We report the density of states near the Fermi level, work function and mean nearest-neighbour distance of 12 films that contain silicon. The values were obtained from r2SCAN calculations in VASP 6.6.1.

```
crystal          crystal structure    film  DOS within 0.2 eV of the Fermi level (states/eV per atom)  work function (eV)  mean nearest-neighbour distance (Å)
NiPtSi2(010)                Pmc2_1  17.3 Å                                                       0.41                 4.7                               2.3170
CoPtSi2(001)                  P2_1   9.4 Å                                                       0.54                 5.1                               2.3296
Pt2Si(10-10)                 P-62m  11.2 Å                                                       0.26                 5.1                               2.4052
Pt2SiGe(100)                Pmn2_1   3.6 Å                                                       0.53                 5.0                               2.4328
VWSi4(010)                    Cmmm   3.9 Å                                                       1.08                 4.5                               2.4581
CaSi2(11-20)                  R-3m   3.9 Å                                                       0.46                 3.6                               2.5073
TiNbSi2Ge2(100)                 C2   8.5 Å                                                       0.50                 4.3                               2.5291
LaOs2Si2(100)               I4/mmm   4.2 Å                                                       1.02                 4.1                               2.5318
W3MoSi8(010)                  Cmmm  11.7 Å                                                       0.32                 4.6                               2.5436
HfTa2Si6(001)                 C222  13.3 Å                                                       0.45                 4.2                               2.5763
CaSiGe(11-20)                  R3m   7.8 Å                                                       0.37                 3.2                               2.5833
BaSi2(10-11)                P6/mmm  14.5 Å                                                       0.37                 3.1                               2.7035
```

The work function mostly decreases as the mean nearest-neighbour distance increases, so a larger mean nearest-neighbour distance usually means a smaller work function. A departure from this pattern appears for W3MoSi8(010) and CaSi2(11-20). The mean nearest-neighbour distance is larger for W3MoSi8(010) (2.5436 Å) than for CaSi2(11-20) (2.5073 Å), yet the work function is larger for W3MoSi8(010) (4.6 eV) than for CaSi2(11-20) (3.6 eV).

Despite a similar mean nearest-neighbour distance, 2.5763 Å for HfTa2Si6(001) and 2.5833 Å for CaSiGe(11-20), the two crystals differ clearly in work function: 4.2 eV against 3.2 eV. Averaged over the 4 crystals that contain platinum, the work function is 5.0 eV, against 4.0 eV for the rest.